# Work function and density of states near the Fermi level of films that contain aluminium

The work function and density of states near the Fermi level of 16 films that contain aluminium are collected here. Each value is the result of a calculation with LDA in GPAW. The crystal structures were relaxed beforehand with r2SCAN.

```
crystal	crystal structure	film	work function (eV)	DOS within 0.2 eV of the Fermi level (states/eV per atom)
TiAl3(111)	Cu3Au type	11.4 Å	4.59	0.386
AlRe2B2(110)	Cmmm	5.9 Å	5.11	0.736
Al2Pd(311)	antifluorite	5.3 Å	4.62	0.640
TiTaAl3Co(010)	Amm2	7.3 Å	4.34	0.726
BaAlSi(11-20)	P-6m2	8.6 Å	3.38	0.611
AlP(10-10)	NiAs type	12.4 Å	5.74	0.245
Ti2AlCu(110)	Pmmm	6.9 Å	4.50	1.184
Al2CuIr(110)	Cmme	8.6 Å	4.96	0.382
TiAl(100)	P4/nmm	9.8 Å	3.70	1.008
Al2Cu(111)	antifluorite	9.9 Å	4.34	0.503
AlMoB(001)	Cmcm	6.2 Å	4.65	0.697
Al2RhIr(110)	P4/mmm	4.2 Å	5.20	0.652
MgAl2Cu(001)	Cmcm	3.5 Å	4.20	0.791
AlInAs2(10-10)	P-3m1	10.0 Å	5.17	0.478
AlRu(110)	CsCl type	12.6 Å	5.00	0.922
AlCu(11-20)	WC type	8.3 Å	4.33	0.359
```

The work function ranges from 3.38 eV for BaAlSi(11-20) to 5.74 eV for AlP(10-10). The density of states near the Fermi level does not follow the work function in any consistent way here.